# Calculated lattice parameter c, elastic constant C13 and density for crystals of space group P-31m

For 12 crystals of space group P-31m, the table gives the lattice parameter c, elastic constant C13 and density as calculated in SevenNet 0.13.0 at the SevenNet-0 level.

```
crystal	c (Å)	C13 (GPa)	density (g/cm³)
Li2SnF6	4.6244	39.4	4.01
NiP2O6	4.5736	90.4	4.48
Na5Pb2O6	6.4841	30.0	5.00
Ag2SnF6	5.1708	48.2	5.08
NiAs2O6	4.5420	63.8	5.48
NiSb2O6	4.5263	67.8	6.20
PbAs2O6	5.5801	57.4	6.30
PbSb2O6	5.4825	50.4	6.60
Nb6PC5	5.4799	170.8	7.29
Nb6AsC5	5.4930	153.9	7.58
Cu5Pb2O6	6.0813	83.3	7.59
Nb6CN2	5.0257	214.4	7.86
```

The elastic constant C13 is highest for Nb6CN2, at 214.4 GPa, and lowest for Na5Pb2O6, at 30.0 GPa. There is a tendency for the elastic constant C13 to be higher when the density is higher. PbSb2O6 and NiP2O6 go against this tendency. PbSb2O6 has the higher density (6.60 g/cm³ against 4.48 g/cm³), yet its elastic constant C13 is lower: 50.4 GPa against 90.4 GPa. The elastic constant C13 neither rises nor falls all the way along the series NiP2O6 90.4 GPa, NiAs2O6 63.8 GPa, NiSb2O6 67.8 GPa.